### Density, mean nearest-neighbour distance and maximum atomic spin moment of crystals that contain zirconium

For 17 crystals that contain zirconium we calculated the density, mean nearest-neighbour distance and maximum atomic spin moment with PBE, using VASP, and the results are collected in the following table.

| crystal | structure | density (g/cm³) | mean nearest-neighbour distance (Å) | max. spin moment of an atom (μB) |
|---|---|---|---|---|
| ZrCrAgTe4 | P2/m | 6.3 | 2.831 | 3.04 |
| ZrTiCr2N4 | P4/mmm | 6.1 | 2.088 | 2.58 |
| ZrTi6CrC4 | P-6m2 | 5.1 | 2.244 | 2.53 |
| ZrFePd | Imma | 8.7 | 2.677 | 2.21 |
| YZrFe2Co2 | Imm2 | 7.6 | 2.613 | 2.05 |
| Ca2ZrRuO6 | C2/m | 4.9 | 2.082 | 1.42 |
| Sr2ZrRuO6 | P4/mbm | 5.8 | 2.152 | 1.40 |
| Zr2VZn3 | R-3m | 7.0 | 2.750 | 1.29 |
| Zr2TiAl | R-3m | 5.4 | 2.943 | 1.15 |
| ZrCo2H4 | I4_1/a | 6.7 | 1.708 | 1.14 |
| Zr2VPd3Si3 | Amm2 | 7.4 | 2.531 | 1.00 |
| Sr2ZrVO6 | P4/mmm | 5.2 | 2.141 | 0.93 |
| Zr3AlCo8 | R3m | 8.0 | 2.522 | 0.87 |
| ZrNbMn | Imma | 7.7 | 2.708 | 0.51 |
| SrZrNi10 | P6/mmm | 7.8 | 2.483 | 0.36 |
| ZrTi2NbO8 | C222 | 4.4 | 1.995 | 0.24 |
| Zr4Co7Ge6 | Im-3m | 8.2 | 2.521 | 0.00 |

For these crystals, the maximum atomic spin moment and the density seem to vary independently of each other. Taking only the 3 crystals that contain chromium, we get a mean maximum atomic spin moment of 2.72 μB. The other crystals give 1.04 μB.